Calculated shear modulus and minimum direct gap for crystals of three elements

Here are shear modulus and minimum direct gap for 10 crystals of three elements. None of these are measured. They were calculated with r2SCAN in VASP 6.6.1.

| crystal | structure | shear modulus (GPa) | minimum direct gap (eV) |
|---|---|---|---|
| Si6GeSn | R3m | 58.8 | 0.4 |
| CaCd2Sb2 | P-3m1 | 22.0 | 0.6 |
| Al3GaSb4 | Amm2 | 33.0 | 0.8 |
| Cd4Te3S | Pmm2 | 14.9 | 0.9 |
| AlGa5As6 | P3m1 | 47.4 | 1.1 |
| B3P2N | P3m1 | 154.0 | 1.3 |
| HfSnO4 | P-42_1m | 103.5 | 3.4 |
| Si2GeC3 | P6_3mc | 187.8 | 3.5 |
| LaGaO3 | cubic perovskite | 119.3 | 4.1 |
| Rb2PtH6 | Fm-3m | 7.7 | 4.4 |

Si2GeC3 has the highest shear modulus, at 187.8 GPa. Rb2PtH6 has the lowest, at 7.7 GPa. There is no clear link between shear modulus and minimum direct gap in these data.